## Calculated values of formation energy and mean nearest-neighbour distance across crystals of space group P6_3/mmc

The table that follows reports the formation energy and mean nearest-neighbour distance of 9 crystals of space group P6_3/mmc, each calculated with r2SCAN in the unnamed plane-wave code.

```
crystal,formation energy (eV/atom),mean nearest-neighbour distance (Å)
La2Pb,-0.6149,3.369
ThPd3,-0.9579,2.888
LiGaSb,-0.2576,2.881
ThPt3,-1.1439,2.856
CaCuAs,-0.9512,2.639
ZrCr2,0.1936,2.627
HfCu3,0.0337,2.602
ScTi2N,-0.9739,2.341
V2AlC,-0.6198,2.188
```

The data give no clear sign that the formation energy depends on the mean nearest-neighbour distance in this set. ThPd3 and LiGaSb have nearly the same mean nearest-neighbour distance (2.888 Å and 2.881 Å), but their formation energy differs clearly, at -0.9579 eV/atom and -0.2576 eV/atom. Of all the entries, La2Pb reaches the largest mean nearest-neighbour distance, 3.369 Å, whereas V2AlC shows the smallest, 2.188 Å.